Calculated with WC in ABINIT 10.8.3, the minimum direct gaps of 8 crystals with the cubic perovskite structure are summarized in the following table. Prior to these calculations, all structures were relaxed with r2SCAN. The column of mean atomic masses follows from the composition alone and required no calculation.

```
crystal  mean atomic mass (u)  minimum direct gap (eV)
KPbBr3                     97                     1.55
HfPbO3                     87                     2.39
KPbCl3                     71                     1.95
HfSnO3                     69                     1.72
PbTiO3                     61                     1.63
HfGeO3                     60                     1.83
BaTiO3                     47                     1.90
CaTiO3                     27                     2.36
```

Comparing the mean atomic mass with the minimum direct gap across the table reveals no clear trend. Moving down the group in the series HfGeO3 1.83 eV, HfSnO3 1.72 eV, HfPbO3 2.39 eV, the minimum direct gap does not change monotonically.